We calculated the minimum optical phonon frequency, lattice parameter a and maximum zone-centre phonon frequency without LO shift of 12 crystals of space group P3m1 that contain phosphorus with PBEsol in Quantum ESPRESSO and list the results below.

| crystal | min. optical phonon at Γ (cm⁻¹) | a (Å) | max. phonon at Γ, no LO shift (cm⁻¹) |
|---|---|---|---|
| GaInP2 | 60.0 | 3.98 | 353.6 |
| AlBP2 | 120.2 | 3.49 | 695.4 |
| Al2BAsP2 | 75.5 | 3.70 | 647.3 |
| Al3As2P | 65.4 | 3.97 | 426.7 |
| NaLi5P2 | 113.0 | 4.27 | 458.1 |
| AlGaAsP | 51.4 | 3.93 | 427.4 |
| AlGaBiP | 43.3 | 4.13 | 363.1 |
| B2PN | 266.0 | 2.88 | 964.8 |
| GaIn2As2P | 43.6 | 4.15 | 315.0 |
| GaBSbP3 | 40.1 | 3.46 | 655.3 |
| In2AsP | 43.3 | 4.22 | 301.6 |
| Al3BAs2P2 | 64.5 | 3.76 | 674.1 |

- No crystal in the table exceeds NaLi5P2 in lattice parameter a, at 4.27 Å, and none falls below B2PN, at 2.88 Å.
- Crystals with a higher maximum zone-centre phonon frequency without LO shift tend to have a smaller lattice parameter a.
- One departure from this trend concerns NaLi5P2 and GaInP2. Although the maximum zone-centre phonon frequency without LO shift of NaLi5P2 is higher (458.1 cm⁻¹ versus 353.6 cm⁻¹), its lattice parameter a is larger (4.27 Å versus 3.98 Å).
- Splitting the table into the 5 crystals that contain boron and the rest gives a mean lattice parameter a of 3.46 Å for the first group and 4.09 Å for the second.